In this section we compare 9 crystals of space group Pm. With PBE in Quantum ESPRESSO, we calculate their volume per atom and minimum direct gap, which the table lists. Because PBE usually overestimates volumes slightly, the densities here are likely slightly too low.

```
crystal    volume per atom (Å³)  minimum direct gap (eV)
Al7GaN8                    10.8                     3.69
Li2H2SO                    11.5                     3.52
ScAl2BN4                   10.3                     3.21
ZrSi4GeN8                  12.0                     2.61
BaTiSO2                    18.6                     1.81
YGa3N4                     13.3                     1.46
KAgH2O2                    14.4                     1.18
Al2Ga6P7N                  19.5                     0.75
Y3Sc4InN8                  12.9                     0.52
```

Of all the crystals here, Al2Ga6P7N shows the largest volume per atom, at 19.5 Å³, while ScAl2BN4 shows the smallest volume per atom, at 10.3 Å³. As a rule, the table shows a smaller volume per atom for crystals whose minimum direct gap is larger. BaTiSO2 does not follow this trend. Its minimum direct gap is larger than that of Y3Sc4InN8 (1.81 eV against 0.52 eV), but its volume per atom is larger (18.6 Å³ against 12.9 Å³).